For 12 films that contain indium, the ionisation energy and minimum direct gap were calculated with AM05 using SIESTA 5.4.2, and the results are collected in the table below. Prior to these calculations, the crystal structures were relaxed with PBE.

```
crystal            crystal structure    film  ionisation energy (eV)  minimum direct gap (eV)
Sc2AlIn2N5(010)                 Imm2   9.2 Å                     4.0                     1.07
GaInSb2(11-20)                   R3m   9.1 Å                     4.5                     0.85
GaInAsP(010)                  Pmc2_1  21.5 Å                     4.7                     0.66
Al2InSb3(11-20)                 P3m1   4.5 Å                     4.9                     1.47
In3As2P(11-20)                  P3m1   6.5 Å                     4.9                     0.90
Ga2InSbAs2(11-20)               P3m1   4.3 Å                     5.0                     1.67
AlGaIn2N4(010)                    Cm   5.0 Å                     5.1                     0.64
AlInAs2(11-20)                   R3m   8.4 Å                     5.1                     1.35
InCuSe2(110)                   I-42d   6.2 Å                     5.1                     1.10
AlGa2InAs4(11-20)                R3m   4.1 Å                     5.2                     1.89
In5AsP4(11-20)                   R3m   4.2 Å                     5.2                     2.06
Al2In3P5(11-20)                  R3m   4.1 Å                     5.6                     2.12
```

The largest minimum direct gap in the table belongs to Al2In3P5(11-20), at 2.12 eV, while the smallest is that of AlGaIn2N4(010), at 0.64 eV. A tendency can be observed for the ionisation energy to be higher in crystals whose minimum direct gap is larger, though not without exceptions. Sc2AlIn2N5(010) departs from this tendency: its minimum direct gap is larger than that of AlGaIn2N4(010) (1.07 eV against 0.64 eV), yet its ionisation energy is lower (4.0 eV against 5.1 eV).